Calculation setup: r2SCAN, code VASP. The table gives maximum atomic spin moment, degree of spin polarisation near the Fermi level and density of states near the Fermi level for 14 crystals that contain nickel. The input structures are PBE-relaxed. Note on the mass column: it is determined by the formula and involves no calculation.

```
crystal     structure  max. spin moment of an atom (μB)  degree of spin polarisation (%)  mean atomic mass (u)  DOS within 0.2 eV of the Fermi level (states/eV per atom)
Co2NiRh          Pmm2                               2.0                             57.9                 69.87                                                       0.77
Co2NiPd          Pmm2                               2.0                             70.6                 70.74                                                       0.98
FeNiPdPt         Pmmm                               3.5                             59.2                104.01                                                       0.63
MnCoNi3Pd3       Pmm2                               4.0                             58.2                 76.15                                                       0.66
InNiO3           P4mm                               0.8                             85.0                 44.30                                                       0.16
TiCoNiCu         P4mm                               1.3                              2.5                 57.26                                                       0.35
FeCo2Ni          P4mm                               2.9                             61.4                 58.10                                                       0.71
Ni4Pt3           C2/m                               0.9                             66.1                117.14                                                       0.99
AlFeNi2        P4/mmm                               3.1                             49.3                 50.05                                                       0.63
Fe2Ni3         I4/mmm                               2.9                             57.7                 57.55                                                       0.63
NiPt           P4/nmm                               0.9                             57.1                126.89                                                       0.96
FeNi2O3         P-3m1                               3.7                            100.0                 36.87                                                       0.49
Fe3Co2Ni         Cmmm                               3.1                             67.5                 57.35                                                       0.83
Co2NiIr          Pmm2                               2.0                             37.3                 92.19                                                       0.80
```

The density of states near the Fermi level of Ni4Pt3 is the highest in the set (0.99 states/eV per atom), and that of InNiO3 is the lowest (0.16 states/eV per atom). Sorting by density of states near the Fermi level roughly sorts by mean atomic mass as well, with a higher density of states near the Fermi level usually meaning a higher mean atomic mass.

The tendency breaks for Fe3Co2Ni and FeNiPdPt. Although the density of states near the Fermi level of Fe3Co2Ni (0.83 states/eV per atom) is higher than that of FeNiPdPt (0.63 states/eV per atom), the mean atomic mass of Fe3Co2Ni (57.35 u) is lower than that of FeNiPdPt (104.01 u). The density of states near the Fermi level of Co2NiPd (0.98 states/eV per atom) is close to that of Ni4Pt3 (0.99 states/eV per atom). Their mean atomic mass values, 70.74 u and 117.14 u, are not.